Crystals that contain indium: volumes per atom

For 18 crystals that contain indium, I calculated volumes per atom with PBEsol in VASP, and the table collects them. Mean atomic mass in the table comes from the formula, not from the calculations.

| crystal | structure | mean atomic mass (u) | volume per atom (Å³) |
|---|---|---|---|
| GaIn5SbAs5 | Cm | 95.02 | 28.29 |
| Al2InBSb4 | P3m1 | 83.33 | 27.64 |
| GaIn4As3P2 | R3m | 81.57 | 26.00 |
| In2BSb2P | Imm2 | 85.82 | 25.24 |
| LaScIn6 | P4/mmm | 109.10 | 24.10 |
| GaIn2 | CdI2 type | 99.79 | 23.22 |
| In3Ni | P6_3/mmc | 100.79 | 23.00 |
| GaIn3As4 | Pm-3m | 89.23 | 21.72 |
| InAsP2 | Cm | 62.92 | 21.01 |
| In2B2As3P | Pmm2 | 63.38 | 19.40 |
| Li2AlIn | Heusler | 38.92 | 16.82 |
| InSb3Se2O4 | Amm2 | 70.20 | 16.56 |
| NbInNi2 | P4/mmm | 81.28 | 14.78 |
| TiZnIn2N4 | P-6m2 | 49.86 | 13.14 |
| Al5InAsN5 | P3m1 | 32.89 | 12.80 |
| In4Si3O12 | I-43d | 38.71 | 12.31 |
| Al2Ga3InN6 | P3m1 | 38.50 | 11.71 |
| Nb2GaInO8 | P2 | 41.53 | 11.33 |

There is a tendency for volume per atom and mean atomic mass to rise together: where the volume per atom is larger, the mean atomic mass is usually higher too. An exception shows up with Al2InBSb4, whose volume per atom of 27.64 Å³ is larger than that of In3Ni (23.00 Å³). Its mean atomic mass, 83.33 u, is nonetheless lower than the 100.79 u of In3Ni. One more exception concerns GaIn5SbAs5 and LaScIn6. The volume per atom is 28.29 Å³ for GaIn5SbAs5 and 24.10 Å³ for LaScIn6, so the volume per atom of GaIn5SbAs5 is larger. Even so, GaIn5SbAs5 ends up with a mean atomic mass of 95.02 u, which is lower than the 109.10 u of LaScIn6. For the 3 entries that contain nitrogen, the mean volume per atom comes to 12.55 Å³. The remaining crystals average 20.76 Å³.